Table of maximum zone-centre phonon frequency without LO shift and density for crystals of four elements

I calculated the maximum zone-centre phonon frequency without LO shift and density of 13 crystals of four elements with PET-OMAD-S, using UPET, and the values are collected in the table below. I added the mean atomic mass for comparison, but it comes straight from the formula rather than from the calculations.

```
crystal	max. phonon at Γ, no LO shift (cm⁻¹)	density (g/cm³)	mean atomic mass (u)
HgGeAsN (P3m1)	661	7.667	90.54
TiVMoN3 (P3m1)	634	7.142	39.46
TiNbPb2Se6 (P-3m1)	290	7.115	102.90
SrPb3Se2S2 (R-3m)	212	7.037	116.41
AlInSn4N2 (P-6m2)	214	6.919	80.58
GePbTeS (Pmm2)	143	6.839	109.87
BiSb3Te4S2 (Cm)	230	6.467	114.88
Sc2GaInN4 (R-3m)	643	6.203	41.31
ScGeSbSe4 (I-4m2)	253	5.436	79.32
Mg3ZnHg2Se6 (P3m1)	302	5.314	84.44
LiY3Mg3Ag2 (Amm2)	322	4.430	62.48
Al4SbPS3 (P-6m2)	416	3.230	39.65
Sc3Al3Ga2P8 (Cmm2)	435	2.819	37.69
```

The spread in maximum zone-centre phonon frequency without LO shift is set by HgGeAsN, at 661 cm⁻¹, and GePbTeS, at 143 cm⁻¹. There is a loose tendency for crystals with a higher mean atomic mass to have a lower maximum zone-centre phonon frequency without LO shift.

An exception I noticed is HgGeAsN: its mean atomic mass of 90.54 u is above the 62.48 u of LiY3Mg3Ag2, but its maximum zone-centre phonon frequency without LO shift, 661 cm⁻¹, is higher than the 322 cm⁻¹ I get for LiY3Mg3Ag2. TiNbPb2Se6 and AlInSn4N2 likewise do not fit. Although the mean atomic mass of TiNbPb2Se6 is higher (102.90 u versus 80.58 u), TiNbPb2Se6 has a maximum zone-centre phonon frequency without LO shift of 290 cm⁻¹, which is higher than the 214 cm⁻¹ I got for AlInSn4N2. For the 4 crystals that contain nitrogen I get a mean maximum zone-centre phonon frequency without LO shift of 538 cm⁻¹, against 289 cm⁻¹ for all the others.